This table collects calculated values of maximum zone-centre phonon frequency without LO shift, elastic constant C12, elastic constant C13 and mean nearest-neighbour distance for 13 crystals of three elements. The calculations used PET-OMat-S as implemented in UPET 0.3.1.

```
crystal   structure  max. phonon at Γ, no LO shift (cm⁻¹)  C12 (GPa)  C13 (GPa)  mean nearest-neighbour distance (Å)
Hf3RuN4        R-3m                                 560.0     164.52      175.7                                 2.22
ZrTi5N6       P-3m1                                 572.5     160.87      180.0                                 2.15
NiPtSi        I-4m2                                 355.7     134.51      165.2                                 2.40
FeCu3Si4         R3                                 329.5     131.47      111.1                                 2.42
FeCoPt2        R-3m                                 244.3     119.40      100.3                                 2.67
Ga3Ni9C      P4/mmm                                 675.6     109.10      147.1                                 2.25
Al5Ga2N7        R3m                                 800.2     104.85       72.8                                 1.91
FeNiAs4        R-3m                                 213.5      98.94      111.7                                 2.48
Y2Sc5N7        R-3m                                 612.2      94.43       81.7                                 2.31
Zr6GaSn       P-6m2                                 208.8      85.70       59.8                                 3.08
TiAl2W       P4/mmm                                 300.6      73.36      101.5                                 2.74
Mg3Te2Se      P-3m1                                 281.4      27.85       29.2                                 2.89
SrLi2Ga2     I4/mmm                                 329.9       0.63       22.0                                 2.73
```

Among these crystals, Hf3RuN4 reaches the highest elastic constant C12. The crystal with the lowest elastic constant C12 is SrLi2Ga2. The elastic constant C13 and the elastic constant C12 mostly rise together in this table.

One exception is FeNiAs4. Its elastic constant C13 of 111.7 GPa exceeds the 100.3 GPa of FeCoPt2, but its elastic constant C12 (98.94 GPa) is lower than that of FeCoPt2 (119.40 GPa). The tendency also fails for TiAl2W and Al5Ga2N7. The elastic constant C13 is higher for TiAl2W (101.5 GPa) than for Al5Ga2N7 (72.8 GPa). The elastic constant C12, by contrast, is lower for TiAl2W (73.36 GPa) than for Al5Ga2N7 (104.85 GPa). The 4 crystals that contain nitrogen have a mean elastic constant C12 of 131.17 GPa. The others average 86.77 GPa.